**Crystals that contain bromine: minimum direct gaps**

We calculated the minimum direct gaps of 11 crystals that contain bromine with LDA (VWN) in FLEUR MaX-R8.1, and the results are listed below. The structures used here come from an earlier relaxation with PBE+D3(BJ). The mean atomic mass is not a result of the calculations. It follows directly from the formula.

```
crystal,mean atomic mass (u),minimum direct gap (eV)
Zr2BrN2Cl (Pmm2),54,1.74
Rb2Na2Br2O (I4/mmm),56,0.84
BeBr2 (Ibam),56,5.12
In2BrClO2 (Pmm2),63,1.97
CaBr2 (rutile),67,4.20
CaBr2 (Pnnm),67,4.31
CaCdBr4 (P2/m),79,2.73
CaCdBr4 (C2/m),79,2.77
SbBr3 (C2/m),90,2.07
InAuBr4 (C2/m),105,0.37
SrPbAsBr (Pmm2),112,0.98
```

No crystal here goes above the minimum direct gap of BeBr2, which is 5.12 eV, or below that of InAuBr4, which is 0.37 eV. Sorting by mean atomic mass leaves the minimum direct gap scattered without a clear pattern. Taking the 4 crystals that contain calcium on their own, their minimum direct gap averages 3.50 eV. For the remaining crystals the mean is 1.87 eV.